Calculated values of change in volume per atom and distance to the site's neighbours across point defects in crystals that contain aluminium

The data set covers 11 point defects in crystals that contain aluminium. For each of them the change in volume per atom and distance to the site's neighbours were calculated in VASP 6.6.1 with PBEsol, and the results are listed in the table.

```
crystal,crystal structure,defect,change in volume (%),mean distance to neighbours (Å)
Al3Sb2As,P3m1,25% Si,-4.37,2.492
ScAlIn2O6,R3,25% Zn,-1.79,2.151
Ta3Al5,P4/mmm,5% Si,-0.26,2.795
MnAl2Te4,I-42m,"Cr-doped, cell of 28 atoms",-0.07,2.673
Al5PtW2,P4/mmm,"Ge-doped, cell of 32 atoms",0.26,2.800
AlSb,Cmc2_1,"6.25% Te, +0.5% biaxial strain in the (11-20) plane",0.33,2.763
Ti4AlN3,P6_3/mmc,16.7% O,0.57,2.184
AlGaIn2P4,P-4m2,12.5% Sn,0.65,2.568
AlGa2In3Sb6,P3m1,"Sn-doped, cell of 36 atoms",0.73,2.833
AlInSbP,Pmm2,"Cd-doped, cell of 32 atoms",0.85,2.652
Al3BAs2P2,P3m1,"Pb-doped, cell of 32 atoms",5.16,2.596
```

In this table, the distance to the site's neighbours and the change in volume per atom show no clear relation to each other. Among the crystals listed, the largest change in volume per atom belongs to Pb-doped Al3BAs2P2 (5.16 %) and the smallest change in volume per atom to Al3Sb2As with 25% Si (-4.37 %).